### Distance to the site's neighbours, change in volume per atom and substitution energy across a set of titanium-doped crystals that contain tellurium

The 6 titanium-doped crystals that contain tellurium in the following table are characterised by their distance to the site's neighbours, change in volume per atom and substitution energy, each value being the result of a calculation with r2SCAN+rVV10 in the unnamed code.

```
crystal     crystal structure                      defect  mean distance to neighbours (Å)  change in volume (%)  substitution energy (eV)
GeBi2Te4                 R-3m  Ti-doped, cell of 28 atoms                           2.8905                 -1.46                    -1.024
Ge2Sb2Te5               P-3m1  Ti-doped, cell of 36 atoms                           2.8173                 -0.42                    -0.911
Mo3Te4                    R-3  Ti-doped, cell of 28 atoms                           2.8572                  0.04                    -0.773
MgTe                 wurtzite  Ti-doped, cell of 48 atoms                           2.8023                  0.11                     1.388
Mg2AlAgTe4              I-42m  Ti-doped, cell of 40 atoms                           2.6902                  0.49                     0.267
MoTe2                P6_3/mmc  Ti-doped, cell of 24 atoms                           2.7182                  0.59                    -0.616
```

The distance to the site's neighbours broadly moves against the change in volume per atom, so that crystals whose change in volume per atom is larger tend to have a distance to the site's neighbours that is smaller. Compare Ti-doped Mo3Te4 and Ti-doped Ge2Sb2Te5. Although the change in volume per atom of Ti-doped Mo3Te4 is larger (0.04 % against -0.42 %), its distance to the site's neighbours (2.8572 Å) is larger than the 2.8173 Å of Ti-doped Ge2Sb2Te5. Of the crystals listed, Ti-doped GeBi2Te4 has the largest distance to the site's neighbours, 2.8905 Å, and Ti-doped Mg2AlAgTe4 the smallest, at 2.6902 Å.

The defect energies assume neutral defects and atoms exchanged with the pure elements.